For 7 sulfur vacancies in crystals that contain sulfur, the maximum shift of a host atom, maximum gap near the Fermi level, outward shift of the neighbours and defect formation energy were calculated with r2SCAN+rVV10. The program used was the unnamed code. The table below shows the results.

```
crystal,crystal structure,defect,max. shift of a host atom (Å),max. gap near the Fermi level (eV),mean outward shift of neighbours (Å),defect formation energy (eV)
BaS2,C2/c,"S vacancy, cell of 23 atoms",0.64,1.8,-0.634,1.1
Zn4SeS3,P3m1,"S vacancy (site 1 of 3), cell of 31 atoms",0.58,1.6,-0.238,4.4
ZnCdSeS,Pmm2,"S vacancy, +0.75% biaxial strain in the (100) plane, cell of 31 atoms",0.70,1.9,-0.118,3.3
Zn2SeS,P3m1,"S vacancy (site 1 of 2), cell of 31 atoms",0.71,1.9,-0.115,4.3
Pb7TeSeS5,R3m,"S vacancy (site 3 of 5), cell of 41 atoms",0.13,0.5,-0.093,2.6
Cd4PbS5,C2/m,"S vacancy (next to 4 Cd and 2 Pb), cell of 29 atoms",0.33,0.4,-0.079,3.1
MoTeS,Cm,"S vacancy (site 3 of 3), cell of 26 atoms",0.08,0.5,-0.013,3.7
```

Crystals with a larger maximum gap near the Fermi level mostly have a larger maximum shift of a host atom as well. This is a tendency, not a strict rule. The tendency does not hold for the S vacancy in MoTeS and the S vacancy in Cd4PbS5. For the S vacancy in MoTeS, the maximum gap near the Fermi level is 0.5 eV and the maximum shift of a host atom is 0.08 Å. For the S vacancy in Cd4PbS5, they are 0.4 eV and 0.33 Å. So the S vacancy in MoTeS has the larger maximum gap near the Fermi level but the smaller maximum shift of a host atom. Averaged over the 3 crystals that contain zinc, the maximum gap near the Fermi level is 1.8 eV. Averaged over the rest, it is 0.8 eV. Each defect is neutral, and its energy is counted relative to the pure elements, which supply or take up the exchanged atoms.